I calculated the densities of states near the Fermi level of 13 crystals that contain magnesium with LDA in VASP, and the table below lists the results. All geometries come from an earlier relaxation with PBEsol. Unlike the other columns, the mean atomic mass is not computed but read off the formula.

| crystal | mean atomic mass (u) | DOS within 0.2 eV of the Fermi level (states/eV per atom) |
|---|---|---|
| MgSnH3 (Cmcm) | 29 | 0.181 |
| MgSi2GeP4 (I-4) | 35 | 0.224 |
| MgHfH3 (Cmcm) | 41 | 0.245 |
| MgMnO2 (P4/mmm) | 28 | 0.314 |
| MgTiH3 (Cmcm) | 15 | 0.342 |
| La2MgGe2 (P4/mbm) | 89 | 0.385 |
| Mg6GaSb (Pmm2) | 42 | 0.411 |
| MgPb (C2/m) | 116 | 0.426 |
| MgCuO2 (P-6m2) | 30 | 0.451 |
| MgPb2 (P-6m2) | 146 | 0.486 |
| Mg3Pd3As4 (P-43m) | 69 | 0.539 |
| Mg2CdWTe6 (I4/m) | 111 | 0.693 |
| Mg2CdWTe6 (Fm-3m) | 111 | 1.012 |

The density of states near the Fermi level of Mg2CdWTe6 (Fm-3m), 1.012 states/eV per atom, is the highest density of states near the Fermi level here, while that of MgSnH3, 0.181 states/eV per atom, is the lowest density of states near the Fermi level. Where the density of states near the Fermi level is higher, the mean atomic mass is usually higher too. The rule is not strict. Compare MgTiH3 and MgSi2GeP4. The density of states near the Fermi level of MgTiH3 is higher (0.342 states/eV per atom against 0.224 states/eV per atom), and still its mean atomic mass is lower (15 u against 35 u). There is one more case of this kind. Although the density of states near the Fermi level of MgCuO2 (0.451 states/eV per atom) is higher than that of La2MgGe2 (0.385 states/eV per atom), the mean atomic mass of MgCuO2 is lower, 30 u compared with 89 u for La2MgGe2. The 3 crystals that contain hydrogen have a mean density of states near the Fermi level of 0.256 states/eV per atom, the others one of 0.494 states/eV per atom.

Whether every crystal here can be made is not something these calculations show. Some are only on paper.